## Computed density, formation energy, maximum atomic spin moment and lattice parameter a across crystals of space group Fm-3m that contain selenium

For this screening we calculated the density, formation energy, maximum atomic spin moment and lattice parameter a of 8 crystals of space group Fm-3m that contain selenium using PBEsol as implemented in VASP, and the results are collected in the table.

| crystal | density (g/cm³) | formation energy (eV/atom) | max. spin moment of an atom (μB) | a (Å) |
|---|---|---|---|---|
| Sr2CrFeSe6 | 5.5 | −0.766 | 2.79 | 9.71 |
| Sr2FeMoSe6 | 5.6 | −0.711 | 2.89 | 9.83 |
| Sr2FeSeO6 | 5.7 | −1.894 | 3.51 | 7.79 |
| Sr2NiMoSe6 | 5.8 | −0.709 | 0.83 | 9.76 |
| Sr2FeWSe6 | 6.2 | −0.674 | 3.00 | 9.86 |
| La2ScFeSe6 | 6.2 | −1.216 | 0.90 | 9.70 |
| La2AlFeSe6 | 6.2 | −0.985 | 2.00 | 9.62 |
| Ba2NiMoSe6 | 6.3 | −0.822 | 0.57 | 9.85 |

As a rule, though not without exceptions, a crystal with a larger lattice parameter a in this table also has a higher formation energy. Compare Ba2NiMoSe6 with Sr2NiMoSe6: the lattice parameter a is larger for Ba2NiMoSe6 (9.85 Å against 9.76 Å), while the formation energy is lower (−0.822 eV/atom against −0.709 eV/atom). The lattice parameter a hardly separates Sr2NiMoSe6 from La2ScFeSe6 (9.76 Å against 9.70 Å), while the formation energy does, at −0.709 eV/atom and −1.216 eV/atom. The largest lattice parameter a belongs to Sr2FeWSe6 and the smallest lattice parameter a to Sr2FeSeO6, with 9.86 Å and 7.79 Å respectively.